**Project table of crystals of space group P6_3mc with density, elastic constant C12 and Poisson's ratio**

What follows are 8 crystals of space group P6_3mc with their density, elastic constant C12 and Poisson's ratio. Every value comes from our own PET-OMat-S+D3(BJ) calculations in UPET.

```
crystal  density (g/cm³)  C12 (GPa)  Poisson's ratio
TaInC2             8.693     148.55           0.3663
NbGaC2             5.736     138.59           0.3555
TaGaC2             8.457     144.33           0.3520
In2SbI             4.959      12.72           0.3070
InSe               5.470      23.25           0.2830
GeSeS              4.806      43.43           0.2698
GaSe               5.032      26.32           0.2532
AlSe               3.582      25.55           0.2395
```

No crystal in the table has a density above that of TaInC2 (8.693 g/cm³) or below that of AlSe (3.582 g/cm³). If you sort by Poisson's ratio, you will see the density climb along with it for most of the crystals, though not for every one. An exception to watch for is NbGaC2. Its Poisson's ratio of 0.3555 is above the 0.3520 of TaGaC2, and still its density (5.736 g/cm³) is lower than that of TaGaC2 (8.457 g/cm³). If we take only the 3 crystals that contain carbon, the density averages 7.629 g/cm³. Over the remaining crystals it averages 4.770 g/cm³.